Crystals of three elements compared by volume per atom and density

None of the values in this table are measured. The volume per atom and density of these 11 crystals of three elements come from MACE-MPA-0 calculations carried out in MACE. Do not confuse the mean atomic mass with the calculated values. It is taken from the formula.

```
crystal   structure  volume per atom (Å³)  mean atomic mass (u)  density (g/cm³)
Zn3SnTe4     P4/mmm                26.367                 103.2              6.5
Ga4Sb3As       Pmm2                28.258                  89.9              5.3
WGeC2          P3m1                12.320                  70.1              9.5
AlIn3N4       Pm-3m                11.992                  53.4              7.4
VAlNi2      Heusler                12.137                  48.8              6.7
CaCu2Si2     I4/mmm                16.544                  44.7              4.5
LaMn4Al8     I4/mmm                15.641                  44.2              4.7
TiNbN2     I4_1/amd                10.234                  42.2              6.8
Si8GeSn         R3m                22.109                  41.6              3.1
Mg5CdO6        C2/m                10.383                  27.5              4.4
AlB3N4          R3m                 7.092                  14.4              3.4
```

Of all the crystals listed, WGeC2 has the highest density (9.5 g/cm³) and Si8GeSn the lowest (3.1 g/cm³). As a rule, the crystals with a higher mean atomic mass also have a higher density, though the rule is not strict. A counterexample is Zn3SnTe4, which has a higher mean atomic mass than AlIn3N4 (103.2 u against 53.4 u) and still a density that is lower (6.5 g/cm³ against 7.4 g/cm³). The comparison of Zn3SnTe4 and AlIn3N4 shows that mass alone does not set the density. Zn3SnTe4 has the heavier atoms, yet its volume per atom of 26.367 Å³ exceeds the 11.992 Å³ of AlIn3N4 by enough to make Zn3SnTe4 the less dense crystal. Another pair that goes against the trend is Ga4Sb3As and TiNbN2. The mean atomic mass of Ga4Sb3As is higher, 89.9 u versus 42.2 u, but its density of 5.3 g/cm³ is lower than the 6.8 g/cm³ of TiNbN2. Ga4Sb3As is less dense than TiNbN2 even though its atoms are heavier. The reason is that they take up more room, with a volume per atom of 28.258 Å³ against 10.234 Å³. Density is mean atomic mass over volume per atom, so the extra volume more than offsets the extra mass. A similar mean atomic mass does not mean a similar density. For TiNbN2 the values are 42.2 u and 6.8 g/cm³, for Si8GeSn they are 41.6 u and 3.1 g/cm³.